# Computed band gap and effective electron mass of selected crystals that contain nitrogen

Listed here are 7 crystals that contain nitrogen together with their band gap and effective electron mass, each obtained from an r2SCAN+rVV10 calculation in VASP. The calculations start from structures that had been relaxed beforehand with rev-vdW-DF2.

| crystal | structure | band gap (eV) | electron mass (mₑ) |
|---|---|---|---|
| ScAlBN3 | Cmcm | 0.33 | 0.668 |
| AlGaB2N4 | P3m1 | 0.39 | 0.412 |
| FeC2N2O2 | C2/m | 0.61 | 2.456 |
| B2SbN3 | P6_3/mcm | 0.79 | 0.281 |
| Al2PN | P-6m2 | 0.79 | 0.181 |
| AlB3P2N2 | P3m1 | 0.85 | 0.343 |
| BN | P-6m2 | 4.87 | 0.768 |

No clear connection between the band gap and the effective electron mass can be seen among these crystals. At 4.87 eV, the band gap of BN is the largest listed here. The smallest value, 0.33 eV, is that of ScAlBN3.